11 point defects in crystals that contain phosphorus were calculated with PET-OMAD-S in UPET 0.3.1. The table gives their substitution energy, change in volume per atom and distance to the site's neighbours.

| crystal | crystal structure | defect | substitution energy (eV) | change in volume (%) | mean distance to neighbours (Å) |
|---|---|---|---|---|---|
| LaRu2P2 | I4/mmm | Ba-doped, cell of 25 atoms | 0.923 | 2.690 | 3.33 |
| In2PTe | R-3m | Cl-doped, cell of 28 atoms | -1.215 | 2.235 | 3.02 |
| AlGeP | P3m1 | In-doped, cell of 24 atoms | 1.209 | 2.047 | 2.57 |
| BP | Imm2 | Sn-doped, −1.2% biaxial strain in the (110) plane, cell of 32 atoms | 3.345 | 1.316 | 2.17 |
| TaNbAsP | Imm2 | Sb-doped, cell of 36 atoms | 1.521 | 1.232 | 2.69 |
| CaCuP | P6_3/mmc | Si-doped, cell of 24 atoms | 1.665 | 1.212 | 2.31 |
| Al7As5P2 | R3m | Mg-doped, cell of 42 atoms | 0.576 | 0.996 | 2.54 |
| Pd3P | Pnma | S-doped, cell of 32 atoms | 1.240 | 0.372 | 2.43 |
| MgSnAsP | I2_12_12_1 | In-doped, cell of 40 atoms | 0.545 | 0.369 | 2.61 |
| Hf3Si3P8 | Imm2 | Zr-doped, cell of 28 atoms | -0.012 | 0.277 | 2.62 |
| AlGa3Sb2P2 | Cm | Te-doped, cell of 32 atoms | -0.372 | 0.276 | 2.69 |

- Where the distance to the site's neighbours is larger, the substitution energy is usually lower.
- Counterexample: Sb-doped TaNbAsP, distance to the site's neighbours 2.69 Å, substitution energy 1.521 eV, against Mg-doped Al7As5P2, distance to the site's neighbours 2.54 Å, substitution energy 0.576 eV. The distance to the site's neighbours is larger for Sb-doped TaNbAsP, the substitution energy higher.
- The same holds for Ba-doped LaRu2P2 and Zr-doped Hf3Si3P8. With 3.33 Å, Ba-doped LaRu2P2 has a larger distance to the site's neighbours than Zr-doped Hf3Si3P8 at 2.62 Å, but its substitution energy of 0.923 eV is higher than the value of -0.012 eV found for Zr-doped Hf3Si3P8.
- The distance to the site's neighbours ranges from 2.17 Å for Sn-doped BP to 3.33 Å for Ba-doped LaRu2P2.

Defect energies are for neutral defects, with atoms exchanged with the pure elements.